### Crystals of space group R3m: density of states near the Fermi level, degree of spin polarisation near the Fermi level and net spin moment per atom

The table below lists 6 crystals of space group R3m with their density of states near the Fermi level, degree of spin polarisation near the Fermi level and net spin moment per atom, all calculated with AM05 in SIESTA 5.4.2. The crystal structures used here had been relaxed beforehand with PBE.

<table>
<tr><th>crystal</th><th>DOS within 0.2 eV of the Fermi level (states/eV per atom)</th><th>degree of spin polarisation (%)</th><th>net moment per atom (μB)</th></tr>
<tr><td>MnBiO3</td><td>0.13</td><td>99.9</td><td>0.800</td></tr>
<tr><td>CrWCN</td><td>0.28</td><td>65.2</td><td>0.252</td></tr>
<tr><td>CrMoCN</td><td>0.41</td><td>10.7</td><td>0.316</td></tr>
<tr><td>Na2MoBr3Cl3</td><td>0.60</td><td>100.0</td><td>0.222</td></tr>
<tr><td>K2MoBr3Cl3</td><td>0.62</td><td>100.0</td><td>0.222</td></tr>
<tr><td>Cs2MoBr3Cl3</td><td>0.74</td><td>100.0</td><td>0.222</td></tr>
</table>

There is a general tendency for the net spin moment per atom to be smaller in crystals whose density of states near the Fermi level is higher. Compare CrMoCN with CrWCN. Although the density of states near the Fermi level of CrMoCN (0.41 states/eV per atom) is higher than that of CrWCN (0.28 states/eV per atom), the net spin moment per atom of CrMoCN (0.316 μB) is larger than that of CrWCN (0.252 μB).